The table gives volume per atom, formation energy and density of 17 crystals of space group C2/m that contain copper. These are calculated values, obtained with MACE-MPA-0 in MACE. Unlike the other columns, mean atomic mass is not a calculated value. It is set by the formula.

| crystal | mean atomic mass (u) | volume per atom (Å³) | formation energy (eV/atom) | density (g/cm³) |
|---|---|---|---|---|
| InCu2 | 81 | 15.661 | 0.073 | 8.5 |
| NiCu2 | 62 | 11.607 | 0.020 | 8.9 |
| Ni2Cu5 | 62 | 11.654 | 0.010 | 8.9 |
| Hf4CoCu | 139 | 18.279 | -0.192 | 12.7 |
| Al4CoCu | 38 | 13.513 | -0.219 | 4.7 |
| Al3Ni2Cu2 | 46 | 12.487 | -0.353 | 6.2 |
| Al6CuRu2 | 48 | 13.859 | -0.466 | 5.7 |
| NbCuS3 | 51 | 20.450 | -0.511 | 4.1 |
| Cu2SO5 | 30 | 12.499 | -1.090 | 4.0 |
| NaCuO2 | 30 | 12.321 | -1.128 | 4.0 |
| Mg2CuHg3O6 | 67 | 13.799 | -1.227 | 8.1 |
| GaIn2Cu3O6 | 49 | 13.373 | -1.321 | 6.1 |
| YCu3Bi2O6 | 66 | 16.821 | -1.503 | 6.5 |
| Al2InCu3O6 | 38 | 11.549 | -1.858 | 5.5 |
| MgTiCu2O4 | 33 | 11.668 | -2.122 | 4.7 |
| BaSrCuO3 | 56 | 16.224 | -2.129 | 5.7 |
| Y2AlCu3O6 | 41 | 13.677 | -2.334 | 5.0 |

- In most cases, a higher density goes with a higher mean atomic mass.
- The trend fails for Al2InCu3O6 and NbCuS3. Of the two, Al2InCu3O6 has the higher density, at 5.5 g/cm³ against 4.1 g/cm³. Yet its mean atomic mass of 38 u is lower than the 51 u of NbCuS3.
- The volume per atom of NbCuS3 is 20.450 Å³. For Al2InCu3O6 it is 11.549 Å³. This is why NbCuS3 is less dense, even with heavier atoms. Density equals mean atomic mass divided by volume per atom.